With GPAW, the mean nearest-neighbour distance and density were computed at the r2SCAN level for 11 crystals of space group Pm, which are collected in the following table. The column for the mean atomic mass is derived from the chemical formula of each crystal.

| crystal | mean nearest-neighbour distance (Å) | density (g/cm³) | mean atomic mass (u) |
|---|---|---|---|
| K2GeSnI6 | 2.9785 | 3.91 | 103.1 |
| Si3GeSnC3 | 1.9852 | 4.60 | 39.0 |
| Ti3NiSi4 | 2.4215 | 4.63 | 39.3 |
| Ge6Sn2TeSe7 | 2.6564 | 5.56 | 84.6 |
| Zr2TiPdSi4 | 2.5725 | 5.74 | 56.1 |
| Sn4Te2SeS | 2.7695 | 5.77 | 105.1 |
| Zr2TiPtSi4 | 2.5111 | 6.61 | 67.2 |
| Pb2TeSe | 3.0824 | 8.01 | 155.2 |
| Co3PtSi2Ge2 | 2.3233 | 9.09 | 71.7 |
| TiPt3Si4 | 2.4493 | 10.07 | 93.2 |
| NiIr3Si3Ge | 2.4002 | 11.64 | 99.0 |

The mean nearest-neighbour distance ranges from 1.9852 Å for Si3GeSnC3 to 3.0824 Å for Pb2TeSe. The mean nearest-neighbour distance and the mean atomic mass largely increase together: the higher the mean atomic mass, the larger the mean nearest-neighbour distance in most cases. Against this tendency, the mean nearest-neighbour distance of NiIr3Si3Ge (2.4002 Å) is smaller than that of Zr2TiPdSi4 (2.5725 Å), even though the mean atomic mass of NiIr3Si3Ge (99.0 u) is higher than that of Zr2TiPdSi4 (56.1 u).